# Computed mean nearest-neighbour distance, basal-plane lattice thermal conductivity at 300 K and maximum zone-centre phonon frequency without LO shift for crystals of space group I-4

For 9 crystals of space group I-4 I calculated mean nearest-neighbour distance, basal-plane lattice thermal conductivity at 300 K and maximum zone-centre phonon frequency without LO shift with r2SCAN. The runs were done in the unnamed plane-wave code, and the results are in the table.

\begin{tabular}{lrrr}
\hline
crystal & mean nearest-neighbour distance (Å) & basal-plane lattice thermal conductivity at 300 K (W/(m K)) & max. phonon at Γ, no LO shift (cm⁻¹) \\
\hline
ZnCu2PbS4 & 2.335 & 7 & 299.1 \\
Hg2GeSnAs4 & 2.528 & 1 & 248.7 \\
Al2CuAgTe4 & 2.632 & 4 & 319.6 \\
Zn2GeSnAs4 & 2.472 & 15 & 257.3 \\
GaCuHg2Te4 & 2.650 & 1 & 201.8 \\
HfGe2SnO8 & 1.829 & 8 & 797.6 \\
ZnCu2SiS4 & 2.209 & 6 & 487.4 \\
HfTiGe2O8 & 1.820 & 7 & 808.8 \\
Zr2TiGeO8 & 1.865 & 7 & 789.4 \\
\hline
\end{tabular}

Of all entries, GaCuHg2Te4 has the largest mean nearest-neighbour distance, at 2.650 Å. HfTiGe2O8 has the smallest, at 1.820 Å. In most cases, the crystal with the larger mean nearest-neighbour distance has the lower maximum zone-centre phonon frequency without LO shift. Al2CuAgTe4 and Zn2GeSnAs4 do not fit the tendency. The mean nearest-neighbour distance of Al2CuAgTe4 is larger (2.632 Å against 2.472 Å), while its maximum zone-centre phonon frequency without LO shift is higher (319.6 cm⁻¹ against 257.3 cm⁻¹).